Point defects in crystals that contain osmium and their computed distance to the site's neighbours and change in volume per atom

We computed distance to the site's neighbours and change in volume per atom with PET-OMAD-S in UPET for 7 point defects in crystals that contain osmium, and the table gives the results.

```json
[
  {"crystal": "LuOs2", "crystal structure": "P6_3/mmc", "defect": "8.33% Ta", "mean distance to neighbours (Å)": 3.0607, "change in volume (%)": -0.72},
  {"crystal": "YOs2", "crystal structure": "P6_3/mmc", "defect": "8.33% Sc", "mean distance to neighbours (Å)": 3.1036, "change in volume (%)": -0.61},
  {"crystal": "Os2Si3", "crystal structure": "Pbcn", "defect": "P-doped, cell of 40 atoms", "mean distance to neighbours (Å)": 2.6389, "change in volume (%)": -0.14},
  {"crystal": "LiOsO3", "crystal structure": "R-3c", "defect": "Re-doped, cell of 40 atoms", "mean distance to neighbours (Å)": 1.8943, "change in volume (%)": -0.13},
  {"crystal": "LaOs4As12", "crystal structure": "Im-3", "defect": "Ge-doped, cell of 34 atoms", "mean distance to neighbours (Å)": 2.5114, "change in volume (%)": 0.13},
  {"crystal": "AgOsS3", "crystal structure": "R3c", "defect": "Ir-doped, cell of 30 atoms", "mean distance to neighbours (Å)": 2.3906, "change in volume (%)": 0.18},
  {"crystal": "CuOsO3", "crystal structure": "R-3c", "defect": "Ag-doped, cell of 40 atoms", "mean distance to neighbours (Å)": 2.1473, "change in volume (%)": 1.17}
]
```

For the change in volume per atom, the extremes are Ag-doped CuOsO3 (1.17 %) and LuOs2 with 8.33% Ta (-0.72 %). For most of these crystals, a larger change in volume per atom goes along with a smaller distance to the site's neighbours. The tendency does not hold for Ir-doped AgOsS3 and Re-doped LiOsO3. The change in volume per atom is 0.18 % for Ir-doped AgOsS3 and -0.13 % for Re-doped LiOsO3, while the distance to the site's neighbours is 2.3906 Å and 1.8943 Å respectively, so the distance to the site's neighbours of Ir-doped AgOsS3 is larger.